Each row of the table is one of 11 crystals that contain aluminium. The formation energy, effective hole mass, density and volume per atom are given for each. The calculations used PBEsol and were run in GPAW.

<table>
<tr><th>crystal</th><th>structure</th><th>formation energy (eV/atom)</th><th>hole mass (mₑ)</th><th>density (g/cm³)</th><th>volume per atom (Å³)</th></tr>
<tr><td>AlGa4Sb5</td><td>I-4</td><td>-0.13</td><td>0.057</td><td>5.3</td><td>28.663</td></tr>
<tr><td>Al2In3SbAs4</td><td>Cm</td><td>-0.23</td><td>0.067</td><td>5.0</td><td>27.065</td></tr>
<tr><td>Al2GaIn4As7</td><td>C2</td><td>-0.28</td><td>0.070</td><td>5.1</td><td>25.714</td></tr>
<tr><td>AlGa3SbAs3</td><td>Cm</td><td>-0.28</td><td>0.080</td><td>5.0</td><td>24.326</td></tr>
<tr><td>AlGa6As5P2</td><td>Cm</td><td>-0.34</td><td>0.130</td><td>4.7</td><td>22.292</td></tr>
<tr><td>Al5Ga2As7</td><td>C2</td><td>-0.39</td><td>0.190</td><td>4.1</td><td>22.984</td></tr>
<tr><td>Al5As3P2</td><td>Cm</td><td>-0.49</td><td>0.279</td><td>3.2</td><td>21.943</td></tr>
<tr><td>Al2Ag2Se3S</td><td>C2</td><td>-0.61</td><td>0.415</td><td>4.8</td><td>23.085</td></tr>
<tr><td>CaZrAl2O6</td><td>P4/mmm</td><td>-2.99</td><td>0.778</td><td>4.8</td><td>9.785</td></tr>
<tr><td>SrZrAl2O6</td><td>I-42m</td><td>-3.09</td><td>0.981</td><td>5.4</td><td>10.151</td></tr>
<tr><td>HfAl2PbO6</td><td>R32</td><td>-2.58</td><td>1.216</td><td>8.5</td><td>10.437</td></tr>
</table>

A rough rule holds in this set. A higher formation energy tends to come with a smaller effective hole mass. Treat it as a tendency only. The trend does not hold for every pair. Compare HfAl2PbO6 with CaZrAl2O6. The formation energy of HfAl2PbO6 is -2.58 eV/atom, that of CaZrAl2O6 is -2.99 eV/atom. But the effective hole mass of HfAl2PbO6 is larger, at 1.216 mₑ against 0.778 mₑ. In this table, 3 crystals contain oxygen. Their mean effective hole mass is 0.992 mₑ. The remaining crystals average 0.161 mₑ.